Table of ionisation energy, minimum direct gap and electron affinity for films that contain aluminium

The table lists the calculated ionisation energy, minimum direct gap and electron affinity of 16 films that contain aluminium, obtained with r2SCAN+D3(BJ) in VASP 6.6.1. Structures had previously been relaxed with PBE.

\begin{tabular}{lrrrrr}
\hline
crystal & crystal structure & film & ionisation energy (eV) & minimum direct gap (eV) & electron affinity (eV) \\
\hline
Al2O3(0001) & R-3c & 17.5 Å & 6.89 & 5.582 & 1.3 \\
AlCuS2(110) & I-42d & 3.8 Å & 6.08 & 3.145 & 3.1 \\
AlIn2AsP2(11-20) & P3m1 & 4.2 Å & 5.75 & 2.297 & 3.6 \\
Al4SbAsP2(11-20) & R3m & 4.1 Å & 5.88 & 2.240 & 3.7 \\
Al2AsP(11-20) & P3m1 & 7.9 Å & 5.95 & 2.132 & 3.8 \\
AlAs(10-10) & wurtzite & 14.0 Å & 5.61 & 2.016 & 3.8 \\
Al2Ga3P5(11-20) & R3m & 7.8 Å & 5.79 & 1.916 & 4.2 \\
Al3As2P(11-20) & P3m1 & 8.0 Å & 5.77 & 1.725 & 4.2 \\
Al2GaAs2N(100) & Imm2 & 7.6 Å & 5.45 & 1.713 & 3.7 \\
AlBSbAs(11-20) & R3m & 3.9 Å & 5.51 & 1.586 & 4.0 \\
AlGaInAs3(11-20) & P3m1 & 8.3 Å & 5.35 & 1.529 & 3.9 \\
AlInSbP(11-20) & P3m1 & 8.5 Å & 5.07 & 1.505 & 3.9 \\
Al2CS(11-20) & R3m & 10.4 Å & 4.90 & 1.276 & 3.7 \\
Al2TeC(11-20) & R3m & 11.0 Å & 4.73 & 0.918 & 3.9 \\
Al3AsP2(100) & I-4m2 & 5.9 Å & 5.72 & 0.796 & 5.1 \\
AlGa4Sb5(11-20) & R3m & 6.6 Å & 4.86 & 0.633 & 4.6 \\
\hline
\end{tabular}

Al2O3(0001) has the highest ionisation energy in the table, at 6.89 eV, and Al2TeC(11-20) the lowest, at 4.73 eV. A larger minimum direct gap tends to go with a higher ionisation energy. Although the minimum direct gap of AlGaInAs3(11-20) is larger than that of Al3AsP2(100) (1.529 eV against 0.796 eV), its ionisation energy is lower (5.35 eV against 5.72 eV). AlIn2AsP2(11-20) and Al2AsP(11-20) also depart from the tendency: AlIn2AsP2(11-20) has the larger minimum direct gap (2.297 eV against 2.132 eV), yet its ionisation energy is lower (5.75 eV against 5.95 eV).